For 7 crystals that contain antimony, the band gap and effective hole mass were calculated with mTASK using VASP, and the results are collected in the table below. The calculations were performed on crystal structures that had first been relaxed with r2SCAN. The mean atomic mass listed in the table is not a result of the calculations but follows directly from the chemical formula.

| crystal | structure | band gap (eV) | hole mass (mₑ) | mean atomic mass (u) |
|---|---|---|---|---|
| AlGa2Sb2P | P3m1 | 1.44 | 0.15 | 73 |
| In6SbAsP4 | C222 | 1.10 | 0.16 | 84 |
| B3SbAsP | P3m1 | 0.75 | 0.20 | 43 |
| CaMg2SbN | P4/mmm | 1.25 | 0.22 | 45 |
| Al6SbAs4P | P3m1 | 1.76 | 0.31 | 51 |
| Al3SbAsP | P3m1 | 1.54 | 0.28 | 51 |
| In3Sb2P | Imm2 | 0.48 | 0.08 | 103 |

In most cases, a larger band gap is accompanied by a larger effective hole mass. The tendency does not hold for AlGa2Sb2P and B3SbAsP. The band gap is 1.44 eV for AlGa2Sb2P and 0.75 eV for B3SbAsP, but the effective hole mass of AlGa2Sb2P, 0.15 mₑ, is smaller than the 0.20 mₑ of B3SbAsP.